The maximum atomic spin moments in this table belong to 13 crystals of two elements and result from calculations with LDA in CP2K. The crystal structures were relaxed with PBE+D3(BJ) before these calculations. The formula alone fixes the mean atomic mass, so this column does not come from the calculations.

```json
[
  {"crystal": "VSe2 (Pa-3)", "max. spin moment of an atom (μB)": 2.83, "mean atomic mass (u)": 69.63},
  {"crystal": "MnO2 (Pnnm)", "max. spin moment of an atom (μB)": 2.90, "mean atomic mass (u)": 28.98},
  {"crystal": "MnO2 (I4_1/amd)", "max. spin moment of an atom (μB)": 2.93, "mean atomic mass (u)": 28.98},
  {"crystal": "CrBr2 (P-1)", "max. spin moment of an atom (μB)": 4.01, "mean atomic mass (u)": 70.60},
  {"crystal": "MnO2 (Pnma)", "max. spin moment of an atom (μB)": 2.96, "mean atomic mass (u)": 28.98},
  {"crystal": "TiBr3 (P-1)", "max. spin moment of an atom (μB)": 1.06, "mean atomic mass (u)": 71.89},
  {"crystal": "CrI3 (P3_112)", "max. spin moment of an atom (μB)": 3.36, "mean atomic mass (u)": 108.17},
  {"crystal": "CoO2 (CdI2 type)", "max. spin moment of an atom (μB)": 0.69, "mean atomic mass (u)": 30.31},
  {"crystal": "MnO2 (rutile)", "max. spin moment of an atom (μB)": 2.88, "mean atomic mass (u)": 28.98},
  {"crystal": "VSe2 (P6_3/mmc)", "max. spin moment of an atom (μB)": 0.90, "mean atomic mass (u)": 69.63},
  {"crystal": "VCl2 (C2/m)", "max. spin moment of an atom (μB)": 2.87, "mean atomic mass (u)": 40.61},
  {"crystal": "NiI2 (R-3m)", "max. spin moment of an atom (μB)": 1.14, "mean atomic mass (u)": 104.16},
  {"crystal": "MnO2 (P-3m1)", "max. spin moment of an atom (μB)": 3.03, "mean atomic mass (u)": 28.98}
]
```

In this table the mean atomic mass does not follow the maximum atomic spin moment in any clear way. The maximum atomic spin moment is 2.83 μB for VSe2 (Pa-3) and 2.88 μB for MnO2 (rutile), almost equal. The mean atomic mass, however, is 69.63 u for VSe2 (Pa-3) and 28.98 u for MnO2 (rutile).